**Data set of films with (10-10) faces that contain magnesium with band gap and surface energy**

In this table, 9 films with (10-10) faces that contain magnesium appear with their band gap and surface energy. None of the numbers were measured. All were calculated with PBEsol in the unnamed plane-wave code.

| crystal | crystal structure | film | band gap (eV) | surface energy (J/m²) |
|---|---|---|---|---|
| MgGeN2(10-10) | R-3m | 5.1 Å | 0.00 | 1.816 |
| MgGa3Ni4(10-10) | R-3m | 3.6 Å | 0.00 | 1.688 |
| MgSc2N(10-10) | P6_3/mmc | 8.3 Å | 0.00 | 1.490 |
| Mg3N2(10-10) | P6_3/mmc | 12.0 Å | 0.31 | 1.367 |
| GdMgGa(10-10) | P-62m | 18.8 Å | 0.00 | 1.341 |
| Mg3Zn2CdO6(10-10) | P31m | 14.9 Å | 1.57 | 1.189 |
| Mg2SnS3(10-10) | P-3m1 | 16.4 Å | 0.75 | 0.784 |
| CaMg2(10-10) | P6_3/mmc | 16.2 Å | 0.00 | 0.698 |
| MgZnSe2(10-10) | R-3m | 4.4 Å | 0.00 | 0.438 |

In this table, surface energy and band gap show no clear relation. The highest surface energy in the table belongs to MgGeN2(10-10), at 1.816 J/m², and the lowest to MgZnSe2(10-10), at 0.438 J/m². Of the entries, 3 contain nitrogen. Their mean surface energy is 1.558 J/m², while the remaining crystals average 1.023 J/m².